### Survey of maximum atomic spin moment and mean nearest-neighbour distance across crystals that contain chlorine

Calculations with r2SCAN in VASP give the maximum atomic spin moment and mean nearest-neighbour distance of 8 crystals that contain chlorine. The table collects the results.

| crystal | max. spin moment of an atom (μB) | mean nearest-neighbour distance (Å) |
|---|---|---|
| K6MnCl8 (Fm-3m) | 4.5 | 2.8572 |
| RbCuCl3 (P6_3/mmc) | 0.6 | 2.6363 |
| K3NaCuCl6 (R-3m) | 0.6 | 2.6632 |
| K3NaCrCl6 (R-3m) | 3.8 | 2.7025 |
| RbNiCl3 (P6_3/mmc) | 1.6 | 2.6200 |
| RbFeCl3 (P6_3/mmc) | 3.6 | 2.6894 |
| Cs2NaVCl6 (Fm-3m) | 1.9 | 2.6862 |
| Rb2CuBr2Cl2 (Cmce) | 0.5 | 2.6562 |

- Among these crystals, the mean nearest-neighbour distance of K6MnCl8 is largest, namely 2.8572 Å. That of RbNiCl3 is smallest, namely 2.6200 Å.
- Crystals with a larger mean nearest-neighbour distance tend to have a larger maximum atomic spin moment as well. The rule is not strict.
- Compare Rb2CuBr2Cl2 and RbNiCl3. The mean nearest-neighbour distance of Rb2CuBr2Cl2 is larger, at 2.6562 Å against 2.6200 Å. Yet its maximum atomic spin moment is smaller: 0.5 μB against 1.6 μB.
- A similar mean nearest-neighbour distance does not imply a similar maximum atomic spin moment. For RbFeCl3 the values are 2.6894 Å and 3.6 μB. For Cs2NaVCl6 they are 2.6862 Å and 1.9 μB.